For 10 crystals of four elements, the mean nearest-neighbour distance and density were calculated with r2SCAN using VASP 6.6.1, and the results are collected in the table below.

| crystal | structure | mean nearest-neighbour distance (Å) | density (g/cm³) |
|---|---|---|---|
| AlB3P2N2 | P3m1 | 1.738 | 3.053 |
| Ti2W2CN | I-4m2 | 2.036 | 10.819 |
| TaVCN | P31m | 2.142 | 10.617 |
| YSc2GaN4 | Cm | 2.164 | 5.297 |
| Ta4Nb2C2N | P1 | 2.169 | 12.756 |
| Ti5NbAl2C4 | P3m1 | 2.242 | 4.696 |
| Nb5MoP3C3 | P3m1 | 2.302 | 7.106 |
| Zr2TiTa5Si4 | Cmm2 | 2.631 | 10.351 |
| Ga2In2Sb3As | R3m | 2.643 | 5.536 |
| GeSnSb2Se5 | Cm | 2.656 | 5.447 |

The density does not appear to follow the mean nearest-neighbour distance in any consistent way here. Although the mean nearest-neighbour distance of YSc2GaN4 (2.164 Å) is close to that of Ta4Nb2C2N (2.169 Å), their density differs markedly: 5.297 g/cm³ against 12.756 g/cm³.